Results for point defects in crystals that contain oxygen: maximum gap near the Fermi level and maximum atomic spin moment

The following table lists 8 point defects in crystals that contain oxygen together with their maximum gap near the Fermi level and maximum atomic spin moment, values that were obtained from PBE calculations carried out in SIESTA. Structural relaxation had been performed earlier with LDA, and the resulting crystal structures were used as they were.

```json
[
  {"crystal": "LiNbO3", "crystal structure": "R3c", "defect": "Zr-doped, cell of 40 atoms", "max. gap near the Fermi level (eV)": 3.36, "max. spin moment of an atom (μB)": 0.09},
  {"crystal": "Al2CoO4", "crystal structure": "spinel", "defect": "O vacancy, cell of 27 atoms", "max. gap near the Fermi level (eV)": 0.22, "max. spin moment of an atom (μB)": 2.56},
  {"crystal": "LaYO3", "crystal structure": "P3m1", "defect": "La vacancy, cell of 29 atoms", "max. gap near the Fermi level (eV)": 4.14, "max. spin moment of an atom (μB)": 0.28},
  {"crystal": "ZrHfTi2O8", "crystal structure": "Cmm2", "defect": "Cl-doped, cell of 24 atoms", "max. gap near the Fermi level (eV)": 2.49, "max. spin moment of an atom (μB)": 0.30},
  {"crystal": "ZrO2", "crystal structure": "P4_2/nmc", "defect": "Nb-doped, cell of 24 atoms", "max. gap near the Fermi level (eV)": 3.43, "max. spin moment of an atom (μB)": 0.74},
  {"crystal": "CrClO", "crystal structure": "–", "defect": "12.5% Se, sheet", "max. gap near the Fermi level (eV)": 0.30, "max. spin moment of an atom (μB)": 2.76},
  {"crystal": "AlInO3", "crystal structure": "R3c", "defect": "Al vacancy, cell of 39 atoms", "max. gap near the Fermi level (eV)": 2.66, "max. spin moment of an atom (μB)": 0.34},
  {"crystal": "K2TaNbO6", "crystal structure": "P4/mmm", "defect": "O interstitial, cell of 31 atoms", "max. gap near the Fermi level (eV)": 0.35, "max. spin moment of an atom (μB)": 1.26}
]
```

Within this set, the La vacancy in LaYO3 has the largest maximum gap near the Fermi level, at 4.14 eV, whereas the O vacancy in Al2CoO4 has the smallest maximum gap near the Fermi level, at 0.22 eV. On the whole, crystals with a larger maximum atomic spin moment tend to have a smaller maximum gap near the Fermi level, although the tendency is not without exceptions. The comparison between Nb-doped ZrO2 and Cl-doped ZrHfTi2O8 does not fit this picture. The maximum atomic spin moment of Nb-doped ZrO2 is 0.74 μB, larger than the 0.30 μB of Cl-doped ZrHfTi2O8, but the maximum gap near the Fermi level of Nb-doped ZrO2 is larger, at 3.43 eV compared with 2.49 eV.